Below are the minimum direct gap and ionisation energy of 11 films with (11-20) faces. All values were calculated with PBEsol in the unnamed code.

| crystal | crystal structure | film | minimum direct gap (eV) | ionisation energy (eV) |
|---|---|---|---|---|
| Mg3N2(11-20) | R-3c | 10.8 Å | 0.5 | 3.0 |
| Si(11-20) | P6_3/mmc | 15.3 Å, H-capped | 1.1 | 4.5 |
| SiGeSn2(11-20) | R3m | 8.5 Å, H-capped | 0.9 | 4.5 |
| Al2SbP(11-20) | P3m1 | 14.3 Å | 0.9 | 4.8 |
| LiCuBrCl(11-20) | P3m1 | 3.9 Å | 2.5 | 5.2 |
| Ge3Sn(11-20) | P3m1 | 4.2 Å, H-capped | 2.8 | 5.3 |
| InBP2(11-20) | R3m | 3.6 Å | 1.2 | 5.4 |
| Mg2CdHgTe4(11-20) | P3m1 | 6.9 Å | 1.9 | 5.5 |
| LiAlO2(11-20) | R-3m | 11.2 Å | 3.6 | 5.8 |
| Zn2Cd2HgS5(11-20) | R3m | 4.0 Å | 2.1 | 5.9 |
| GaInF6(11-20) | R-3 | 12.9 Å | 3.1 | 9.7 |

A larger minimum direct gap tended to go with a higher ionisation energy. A counterexample was LiCuBrCl(11-20) compared with InBP2(11-20). Its minimum direct gap of 2.5 eV exceeded the 1.2 eV of InBP2(11-20), but its ionisation energy of 5.2 eV was lower than the 5.4 eV of InBP2(11-20). Of all entries, the ionisation energy was highest for GaInF6(11-20) (9.7 eV) and lowest for Mg3N2(11-20) (3.0 eV).